### Calculated Young's modulus, mean nearest-neighbour distance and bulk modulus for crystals of space group Pm-3m

Each row is one of 8 crystals of space group Pm-3m. The columns hold the Young's modulus, mean nearest-neighbour distance and bulk modulus. We calculated them in the unnamed code with r2SCAN+rVV10.

```
crystal   Young's modulus (GPa)  mean nearest-neighbour distance (Å)  bulk modulus (GPa)
Ti4CN3                      533                                2.123              294.66
Ti4C3N                      508                                2.147              277.75
Mg3ZnO4                     296                                2.106              176.44
Mg3SnO                      133                                2.346               79.76
Yb3SnO                      133                                2.561               73.24
Ca3SnO                      124                                2.598               62.16
Sn3PbTe4                     75                                3.187               46.22
SnPb3Te4                     70                                3.227               45.31
```

Of all crystals here, SnPb3Te4 has the largest mean nearest-neighbour distance: 3.227 Å. Mg3ZnO4 has the smallest mean nearest-neighbour distance: 2.106 Å. In most cases a higher bulk modulus goes with a smaller mean nearest-neighbour distance. Compare Ti4CN3 with Mg3ZnO4. The bulk modulus is 294.66 GPa for Ti4CN3 and 176.44 GPa for Mg3ZnO4. By the tendency, you would expect the opposite of what we find: the mean nearest-neighbour distance of Ti4CN3 is larger, 2.123 Å against 2.106 Å.